Computed lattice parameter b, volume per atom and density for a set of crystals of space group Pm that contain tellurium

We report the lattice parameter b, volume per atom and density of 7 crystals of space group Pm that contain tellurium, calculated at the rVV10 level with the unnamed code.

```
crystal	b (Å)	volume per atom (Å³)	density (g/cm³)
Mo3TeO12	3.762	12.832	4.91
PtMo3Te5Se3	3.509	25.005	7.51
HfMo3Te8	3.583	27.162	7.58
Ge4Te3S	4.179	27.991	5.23
HgSnTeSe	4.322	29.371	7.43
CdSnTeSe	4.401	29.558	6.15
ZnSnTeSe	4.393	30.134	5.38
```

Of the crystals considered, CdSnTeSe has the largest lattice parameter b, at 4.401 Å, whereas PtMo3Te5Se3 has the smallest, at 3.509 Å. On the whole, the data show a positive tendency, with a larger lattice parameter b mostly found alongside a larger volume per atom.

PtMo3Te5Se3 and Mo3TeO12 run counter to this tendency. The volume per atom of PtMo3Te5Se3 (25.005 Å³) exceeds that of Mo3TeO12 (12.832 Å³), whereas the lattice parameter b of PtMo3Te5Se3 (3.509 Å) is smaller than that of Mo3TeO12 (3.762 Å). Along the series ZnSnTeSe 4.393 Å, CdSnTeSe 4.401 Å, HgSnTeSe 4.322 Å, in which a single element is replaced by the one below it in its group, the lattice parameter b does not change monotonically.